Elastic constant C13, mean nearest-neighbour distance and elastic constant C11 of crystals of four elements

Calculations with MACE-MPA-0 in MACE provided the elastic constant C13, mean nearest-neighbour distance and elastic constant C11 of the 10 crystals of four elements in the table. The mean atomic mass is not a calculated result but follows directly from the chemical formula.

```
crystal	C13 (GPa)	mean nearest-neighbour distance (Å)	C11 (GPa)	mean atomic mass (u)
ZrNbCrN3 (P3m1)	194	2.1559	400.8	46.4
Zr2HfNbO8 (I-4)	98	2.0256	387.4	48.5
HfTiGe2O6 (P4/mmm)	96	2.1022	240.8	46.8
InNi3CuAg (P3m1)	74	2.5630	220.4	77.1
Ba2SrRuO6 (R-3)	74	2.1567	130.6	55.9
EuGaRu2As (I4mm)	69	2.6096	148.5	99.7
Ca2MgP2O8 (R-3m)	68	1.6996	174.0	22.6
LaLuSc2O6 (R3)	51	2.1515	243.6	50.0
La2FeP2Se (P-6m2)	37	2.6036	53.0	79.1
Zn5Te2SeS2 (R3m)	27	2.4660	80.1	72.5
```

In general, the elastic constant C13 is higher where the elastic constant C11 is higher. Although the elastic constant C11 of LaLuSc2O6 (243.6 GPa) is higher than that of Ba2SrRuO6 (130.6 GPa), the elastic constant C13 of LaLuSc2O6 (51 GPa) is lower than that of Ba2SrRuO6 (74 GPa). The highest elastic constant C13 in the table is found for ZrNbCrN3, with 194 GPa. The lowest elastic constant C13 is that of Zn5Te2SeS2, with 27 GPa.